## Density of states near the Fermi level and Fermi velocity computed for a set of crystals that contain nickel

Below are calculated density of states near the Fermi level and Fermi velocity for 10 crystals that contain nickel. The method throughout is PBE, and the code is Quantum ESPRESSO. The atomic positions and cell shapes used here were obtained earlier with PBEsol.

```
crystal   structure  DOS within 0.2 eV of the Fermi level (states/eV per atom)  mean Fermi velocity (×10⁵ m/s)
NiS       rock salt                                                        0.6                             7.0
Al3Ni          R-3m                                                        0.3                             6.9
AlNi           Cmcm                                                        0.4                             6.1
NiTeSe         P3m1                                                        0.5                             5.5
AlNiCuPt       P4mm                                                        0.5                             4.5
NiO       rock salt                                                        0.7                             3.4
NiPt      CsCl type                                                        1.6                             3.0
Ni2SO          P3m1                                                        1.0                             2.9
MnCoNi2        P3m1                                                        1.4                             2.5
Ni2BrN         P3m1                                                        1.0                             2.3
```

No crystal in the table has a density of states near the Fermi level above that of NiPt (1.6 states/eV per atom) or below that of Al3Ni (0.3 states/eV per atom). Crystals with a higher Fermi velocity tend to have a lower density of states near the Fermi level, though this is a tendency and not a strict rule. Take NiPt (Fermi velocity 3.0 ×10⁵ m/s, density of states near the Fermi level 1.6 states/eV per atom) and Ni2BrN (Fermi velocity 2.3 ×10⁵ m/s, density of states near the Fermi level 1.0 states/eV per atom). The first has the higher Fermi velocity, but its density of states near the Fermi level is higher, which goes against the trend.